# Poisson's ratio, Young's modulus and bulk modulus of crystals of space group P-43m, as calculated

Let's start with the table. It holds the Poisson's ratio, Young's modulus and bulk modulus of 19 crystals of space group P-43m, all computed with PET-OMAD-S in UPET.

```
crystal      Poisson's ratio  Young's modulus (GPa)  bulk modulus (GPa)
Li4Al3GaC4             0.141                 283.89                 132
Ga3BP4                 0.268                 134.17                  96
LuSc3Au4Sn4            0.305                 109.02                  93
Li4Zn3CdAs4            0.223                  93.52                  56
GaAl3As4               0.266                  92.76                  66
Zn4SeS3                0.305                  83.89                  72
Zn3CdS4                0.323                  75.59                  71
MgZn3S4                0.325                  73.94                  70
In4SbAs3               0.294                  63.86                  52
Zn3HgTe4               0.318                  52.08                  48
ZnCu3S4                0.415                  44.62                  88
Cu4I3Br                0.359                  41.73                  49
Mg4Ag4Bi3Sb            0.381                  39.99                  56
Na7LiSe4               0.270                  35.28                  26
MgCd3Te4               0.358                  32.83                  38
Cu4BrCl3               0.419                  29.56                  61
CdHg3Te4               0.382                  26.91                  38
Mg3Sb2P4               0.434                  21.06                  53
Cs4SnTe4               0.285                  12.19                   9
```

If you scan the Poisson's ratio column, the top value belongs to Mg3Sb2P4 with 0.434 and the bottom value to Li4Al3GaC4 with 0.141. Roughly speaking, the crystals with the higher Young's modulus are the ones with the lower Poisson's ratio, though there are exceptions. One pair that breaks the pattern is ZnCu3S4 and Cs4SnTe4. The Young's modulus of ZnCu3S4 is 44.62 GPa and that of Cs4SnTe4 is 12.19 GPa, yet the Poisson's ratio of ZnCu3S4, 0.415, is higher than the 0.285 of Cs4SnTe4. The same thing happens with Zn3CdS4 and Na7LiSe4. Zn3CdS4 has a higher Young's modulus than Na7LiSe4 (75.59 GPa versus 35.28 GPa), and still its Poisson's ratio is higher, 0.323 compared with 0.270. A quick split helps here: the 3 crystals that contain lithium come to 0.211 in mean Poisson's ratio, the others to 0.340.